## Single layers: calculated minimum direct gap and effective electron mass

For 11 single layers, the minimum direct gap and effective electron mass were determined by calculation. The method was r2SCAN and the code was VASP 6.6.1. The calculations employ structures relaxed in advance with r2SCAN+rVV10.

```
crystal       minimum direct gap (eV)  electron mass (mₑ)
Ge2Sb4Te5Se3                    0.873                 0.1
WMoO6                           2.569                 0.5
SnBiSbTe4                       0.901                 0.1
MoTeSe                          1.379                 0.6
BN                              5.437                 0.9
MoTe4Br                         1.339                 0.5
WMoTe4                          1.170                 0.4
CdH2O2                          2.883                 0.5
Tl2O                            1.196                 0.1
GeSnSb4Te8                      0.801                 0.1
GeSnS3                          2.241                 0.5
```

BN shows the largest minimum direct gap of the set (5.437 eV). At the other end lies GeSnSb4Te8, with 0.801 eV. On the whole, the data show a positive tendency, with a larger effective electron mass mostly found alongside a larger minimum direct gap. Comparing CdH2O2 with MoTeSe illustrates a departure from the trend. With a minimum direct gap of 2.883 eV against 1.379 eV, CdH2O2 might be expected to follow the pattern, yet its effective electron mass of 0.5 mₑ is smaller than the 0.6 mₑ found for MoTeSe. Averaged over the 6 crystals that contain tellurium, the minimum direct gap is 1.077 eV. For the other crystals the mean is 2.865 eV.